# Calculated mean nearest-neighbour distance, ionisation energy and electron affinity of films that contain sulfur

Below are 10 films that contain sulfur with their mean nearest-neighbour distance, ionisation energy and electron affinity, each calculated with PBEsol using VASP.

| crystal | crystal structure | film | mean nearest-neighbour distance (Å) | ionisation energy (eV) | electron affinity (eV) |
|---|---|---|---|---|---|
| ZnS(110) | zinc blende | 13.3 Å | 2.288 | 6.02 | 3.696 |
| Zn5SeS4(11-20) | R3m | 7.7 Å | 2.277 | 6.02 | 3.570 |
| MgZn3Se2S2(11-20) | P3m1 | 5.9 Å | 2.339 | 6.01 | 3.464 |
| MgBeHgS3(11-20) | P3m1 | 7.7 Å | 2.239 | 5.84 | 3.874 |
| Mg2SeS(110) | P4/mmm | 5.3 Å | 2.574 | 5.74 | 2.946 |
| LiYS2(11-20) | R-3m | 3.9 Å | 2.413 | 5.67 | 2.648 |
| Ag2S(100) | Cmcm | 4.6 Å | 2.355 | 5.60 | 3.526 |
| MgHg2Te2S(11-20) | P3m1 | 8.9 Å | 2.595 | 5.41 | 4.350 |
| CdS(001) | rock salt | 16.2 Å | 2.666 | 5.16 | 5.021 |
| AgBiS2(11-20) | R-3m | 8.0 Å | 2.465 | 4.72 | 3.942 |

The mean nearest-neighbour distance and the ionisation energy tend to move in opposite directions, so a larger mean nearest-neighbour distance usually comes with a lower ionisation energy. One exception is ZnS(110), with a mean nearest-neighbour distance of 2.288 Å and an ionisation energy of 6.02 eV, compared with MgBeHgS3(11-20), with a mean nearest-neighbour distance of 2.239 Å and an ionisation energy of 5.84 eV. Its mean nearest-neighbour distance is larger, but its ionisation energy is higher. Averaged over the 3 crystals that contain zinc, the ionisation energy is 6.02 eV. For the rest of the table it is 5.45 eV.